# Effective electron mass, band gap and effective hole mass for crystals of space group Amm2

Listed here are 6 crystals of space group Amm2 with their effective electron mass, band gap and effective hole mass. I obtained every value from PBEsol calculations run in VASP.

| crystal | electron mass (mₑ) | band gap (eV) | hole mass (mₑ) |
|---|---|---|---|
| CaZr3Pb2O9 | 0.621 | 3.1 | 1.6 |
| Ba2ZrGeO6 | 0.348 | 2.1 | 1.5 |
| CsRbAu2O4 | 1.689 | 1.5 | 2.0 |
| Zn3CdSeS3 | 0.134 | 1.0 | 0.3 |
| Zn4Te3Se | 0.089 | 0.7 | 0.2 |
| Ag5S4NCl2 | 0.262 | 0.5 | 0.8 |

- As a rule, a larger effective electron mass goes with a larger band gap in this table, with some exceptions.
- CsRbAu2O4 and CaZr3Pb2O9 go against this: CsRbAu2O4 has the larger effective electron mass of the two (1.689 mₑ against 0.621 mₑ), yet its band gap is smaller (1.5 eV against 3.1 eV).
- Of all entries, CaZr3Pb2O9 shows the largest band gap (3.1 eV) and Ag5S4NCl2 the smallest (0.5 eV).
- The 3 crystals that contain oxygen have a mean band gap of 2.2 eV, against 0.7 eV for the others.

Band gaps calculated with PBEsol are usually smaller than measured ones. These results say nothing about whether each crystal can actually be made. Some of them exist only on paper.